Crystals that contain oxygen: minimum direct gaps

The table below holds 16 crystals that contain oxygen. Its columns give the minimum direct gaps. The values come from calculations with mBJ in VASP 6.6.1. Before these calculations, all structures had been relaxed with PBEsol. The mean atomic mass is not a calculated result. It follows directly from the formula.

| crystal | mean atomic mass (u) | minimum direct gap (eV) |
|---|---|---|
| AlInCu2O4 (P-3m1) | 41.61 | 2.1 |
| VInCd2O6 (C2/m) | 48.66 | 2.3 |
| ZnBe2Cd3O6 (P1) | 43.05 | 2.3 |
| ScAlCu2O4 (P-3m1) | 32.88 | 2.4 |
| SiSn3O8 (R-3) | 42.68 | 2.7 |
| HfSiGePbO8 (P2) | 51.20 | 2.7 |
| ZrSiO4 (R-3m) | 30.55 | 2.7 |
| Hf2TiO6 (Immm) | 55.65 | 3.0 |
| ZrHfSiSnO8 (Pmmm) | 45.38 | 3.1 |
| Mg4SiPbO8 (F-43m) | 32.89 | 3.2 |
| Mg4Zn3O7 (R3m) | 28.95 | 4.2 |
| SrZrAl2O6 (R32) | 32.88 | 4.3 |
| Ba2HfO4 (I4/mmm) | 73.88 | 5.1 |
| MgO (wurtzite) | 20.15 | 5.7 |
| ZrHf3O8 (P-42m) | 62.89 | 5.8 |
| Mg2SeSO8 (Amm2) | 23.97 | 6.1 |

The mean atomic mass does not follow the minimum direct gap in any clear way. Neither rises nor falls with the other. MgO and ZrHf3O8 are a useful pair. They share nearly the same minimum direct gap (5.7 eV and 5.8 eV). Yet their mean atomic mass is clearly different (20.15 u and 62.89 u).